**Table of volume per atom, maximum zone-centre phonon frequency without LO shift and bulk modulus for crystals of space group R3m**

Calculations with PET-OMAD-S+D3(BJ) in UPET 0.3.1 gave volume per atom, maximum zone-centre phonon frequency without LO shift and bulk modulus for 12 crystals of space group R3m. The table collects the results.

```
crystal    volume per atom (Å³)  max. phonon at Γ, no LO shift (cm⁻¹)  bulk modulus (GPa)
BiSb3Se6                   25.3                                 210.6                48.4
Sb2Te2S                    27.0                                 211.5                49.3
As2Te2S                    23.0                                 226.3                58.6
ScAsTe2Se                  24.2                                 265.9                60.3
Be3CdSe3S                  18.2                                 547.0                76.5
Zn4CdS5                    19.7                                 361.9                77.0
Al5As2P3                   20.8                                 467.2                81.0
Al4InP5                    20.8                                 474.6                83.4
YInB2N4                    10.6                                 840.3                89.1
MgSnN2                     13.7                                 673.4               126.7
ZnGeN2                     11.3                                 779.4               166.9
ZnSiN2                     10.3                                1022.7               191.5
```

The bulk modulus ranges from 48.4 GPa for BiSb3Se6 to 191.5 GPa for ZnSiN2. The table shows a tendency. As the maximum zone-centre phonon frequency without LO shift grows, the bulk modulus mostly grows as well. The tendency fails for Be3CdSe3S and Al5As2P3. The maximum zone-centre phonon frequency without LO shift is 547.0 cm⁻¹ for Be3CdSe3S and 467.2 cm⁻¹ for Al5As2P3. The bulk modulus is 76.5 GPa for Be3CdSe3S and 81.0 GPa for Al5As2P3, so that of Be3CdSe3S is lower. Crystals that contain nitrogen number 4. Their bulk modulus averages 143.6 GPa. The rest average 66.8 GPa.